### A table of work function and density of states near the Fermi level for films that contain tin

Collected here are the work function and density of states near the Fermi level of 13 films that contain tin, as obtained from PBEsol calculations in GPAW 26.7.0.

```
crystal           crystal structure                    film  work function (eV)  DOS within 0.2 eV of the Fermi level (states/eV per atom)
Hf2SiSn(010)                 P2_1/m                   5.9 Å               4.088                                                      0.448
SnPb(100)                      Pmma                  11.8 Å               4.117                                                      0.385
AuSn2Sb2(100)                  Aea2                  13.1 Å               4.260                                                      0.359
InAg2Sn(010)                 P2_1/m                   4.9 Å               4.329                                                      0.393
Ge2Sn(100)                        –  9 Å, Ge at the surface               4.375                                                      0.546
AlCu3Sn(001)                      –  8 Å, Sn at the surface               4.421                                                      0.302
GeSn(001)                      Pmma        18.5 Å, H-capped               4.445                                                      0.051
CoSn2(101)                   I4/mcm                   4.1 Å               4.488                                                      1.019
Si2GeSnC2(100)                 Imm2                   7.8 Å               4.611                                                      0.162
W5Si5Ge3Sn2(100)                  –  8 Å, Sn at the surface               4.643                                                      0.533
Ni2AuSn(001)                   Cmcm                   4.3 Å               4.669                                                      0.758
Ag2Pd3Sn(010)                  C2/m                   4.2 Å               4.717                                                      0.519
WSnTe2S2(110)                  Imm2                  16.1 Å               4.915                                                      0.274
```

At one end of the range lies WSnTe2S2(110), with a work function of 4.915 eV. At the other lies Hf2SiSn(010), with 4.088 eV. Within this set, the work function and the density of states near the Fermi level do not follow each other in any clear way.